## Crystals that contain selenium and their calculated elastic constant C11, elastic constant C33 and elastic constant C13

Listed here are 15 crystals that contain selenium with their elastic constant C11, elastic constant C33 and elastic constant C13, calculated at the PBE+D3(BJ) level using the unnamed plane-wave code. I obtained the mean atomic mass from the formula, not from the calculations.

| crystal | C11 (GPa) | mean atomic mass (u) | C33 (GPa) | C13 (GPa) |
|---|---|---|---|---|
| W2Te3Se (P3m1) | 157.56 | 138.24 | 71.03 | 15.1 |
| Ga2Tl2Se3S (P3m1) | 67.46 | 102.15 | 38.88 | 12.0 |
| PtSeS (P3m1) | 209.91 | 102.04 | 52.91 | 38.9 |
| GaInTeSe (P-6m2) | 67.60 | 97.78 | 36.70 | 10.9 |
| In8TeSe6S (R3m) | 62.75 | 97.00 | 31.93 | 12.1 |
| CdSe (P4/nmm) | 57.83 | 95.69 | 28.04 | 25.2 |
| SnSe2 (CdI2 type) | 102.82 | 92.22 | 31.00 | 17.8 |
| ReWSeS3 (P3m1) | 127.00 | 90.87 | 68.46 | 15.6 |
| TaNbW2Se4S4 (P-6m2) | 197.32 | 90.47 | 70.81 | 9.5 |
| HfTaSeS3 (P3m1) | 148.99 | 89.10 | 53.74 | 8.9 |
| GeSn2Se6 (P-31m) | 109.51 | 87.10 | 32.08 | 16.4 |
| Mo2TeSeS2 (R3m) | 195.98 | 77.10 | 64.25 | 18.9 |
| Mo2Se3S (P-3m1) | 196.14 | 76.81 | 64.79 | 12.5 |
| MoSeS (R3m) | 209.03 | 68.99 | 59.21 | 17.3 |
| Ge2SeS3 (P3m1) | 131.93 | 53.40 | 32.87 | 14.4 |

Of the crystals in the table, PtSeS has the highest elastic constant C11 (209.91 GPa) and CdSe the lowest (57.83 GPa). Crystals with a higher elastic constant C11 mostly have a higher elastic constant C33 as well. PtSeS does not fit this tendency: its elastic constant C11 is higher than that of W2Te3Se (209.91 GPa against 157.56 GPa), yet its elastic constant C33 is lower (52.91 GPa against 71.03 GPa). The 3 crystals that contain molybdenum have a mean elastic constant C11 of 200.38 GPa, and the others one of 120.06 GPa.